Calculations with r2SCAN+rVV10 in the unnamed code provided the density, formation energy, volume per atom and minimum direct gap of the 15 crystals that contain calcium in the table.

| crystal | structure | density (g/cm³) | formation energy (eV/atom) | volume per atom (Å³) | minimum direct gap (eV) |
|---|---|---|---|---|---|
| CaClF | P6_3/mmc | 2.947 | −3.515 | 17.751 | 6.2 |
| CaHf2PbO6 | Imm2 | 8.759 | −3.241 | 13.275 | 3.9 |
| Ca2GeSnF8 | P4mm | 4.267 | −3.221 | 13.733 | 4.2 |
| CaZr2PbO6 | Pmm2 | 6.133 | −3.136 | 14.235 | 3.7 |
| CaZnSi2O6 | C2/c | 3.901 | −2.926 | 10.966 | 5.0 |
| CaCdSi2O6 | C2/c | 4.204 | −2.847 | 12.034 | 4.6 |
| Ca2TaInO6 | P4/mmm | 5.929 | −2.809 | 13.217 | 3.3 |
| Ca2NbBiO6 | Amm2 | 3.849 | −2.576 | 20.621 | 3.5 |
| CaSnO3 | R-3 | 5.184 | −2.555 | 13.248 | 4.1 |
| SrCaSn2O6 | I-42m | 5.997 | −2.536 | 12.769 | 2.9 |
| Ca2PtO4 | Pbam | 6.489 | −2.263 | 12.402 | 1.8 |
| CaNiO2 | Cmcm | 4.455 | −2.121 | 12.184 | 0.9 |
| CaPbO3 | R-3 | 6.859 | −2.023 | 14.298 | 2.2 |
| Sr2Ca2BiSbO | I4mm | 5.129 | −1.863 | 27.849 | 1.2 |
| Ca4Bi2O | I4/mmm | 5.404 | −1.755 | 26.089 | 1.4 |

Among the listed crystals, the minimum direct gap is largest for CaClF (6.2 eV) and smallest for CaNiO2 (0.9 eV). For most pairs of crystals in the table, the one with the larger minimum direct gap has the lower formation energy.

CaZnSi2O6 and CaHf2PbO6 do not follow this trend. CaZnSi2O6 has the larger minimum direct gap (5.0 eV against 3.9 eV), but its formation energy is higher (−2.926 eV/atom against −3.241 eV/atom). The 3 crystals that contain bismuth have a mean minimum direct gap of 2.0 eV, compared with 3.6 eV for the others.